Crystals of space group R3m: calculated Young's modulus and elastic constant C44

We calculated Young's modulus and elastic constant C44 for 13 crystals of space group R3m. The method was PET-OMat-S, and the program was UPET 0.3.1.

```
crystal     Young's modulus (GPa)  C44 (GPa)
AlCu3Ag                        97      33.36
SiGeSn3                        68      24.30
MgZn3CdS5                      68      22.05
Si6SnC                        129      47.18
ZrSeS                          60      20.74
CdSiTeC                        44       9.10
Y3Sc3GaN7                     235      87.34
ZnIn3Pt2                       43      12.18
GaIn6SbAs6                     66      22.69
Al3Ga4As7                      97      34.96
CuSnTeSe                       49      21.69
Si9C                          146      57.95
TaSi6C7                       322      84.06
```

Crystals with a higher Young's modulus mostly have a higher elastic constant C44 as well. MgZn3CdS5 and GaIn6SbAs6 go against the tendency. The Young's modulus is higher for MgZn3CdS5, at 68 GPa against 66 GPa. Its elastic constant C44 is still lower, at 22.05 GPa against 22.69 GPa. The 4 crystals that contain carbon have a mean Young's modulus of 160 GPa. The others average 87 GPa. The highest Young's modulus belongs to TaSi6C7. The lowest belongs to ZnIn3Pt2.

These results do not tell us whether every crystal here can be made. Some of them exist only on paper.